**Calculated Fermi velocity and density of states near the Fermi level of crystals of space group P4/nmm**

For 6 crystals of space group P4/nmm, Fermi velocity and density of states near the Fermi level were calculated with MS2, using VASP. Structures had been relaxed with r2SCAN before these calculations. Mean atomic mass is fixed by the formula, so it is not a result of these calculations.

```
crystal  mean atomic mass (u)  mean Fermi velocity (×10⁵ m/s)  DOS within 0.2 eV of the Fermi level (states/eV per atom)
PdSi                    67.25                           7.387                                                       0.24
TiAu                   122.42                           4.262                                                       0.52
NbAg                   100.39                           4.101                                                       0.77
TiHg                   124.23                           3.676                                                       0.75
TiPt                   121.47                           3.401                                                       1.04
TiPd                    77.14                           2.537                                                       1.11
```

The Fermi velocity and the density of states near the Fermi level tend to move in opposite directions: a higher Fermi velocity mostly comes with a lower density of states near the Fermi level. An exception: NbAg has a higher Fermi velocity than TiHg (4.101 ×10⁵ m/s against 3.676 ×10⁵ m/s), while its density of states near the Fermi level is higher (0.77 states/eV per atom against 0.75 states/eV per atom). Of all crystals here, TiPd has the highest density of states near the Fermi level and PdSi the lowest.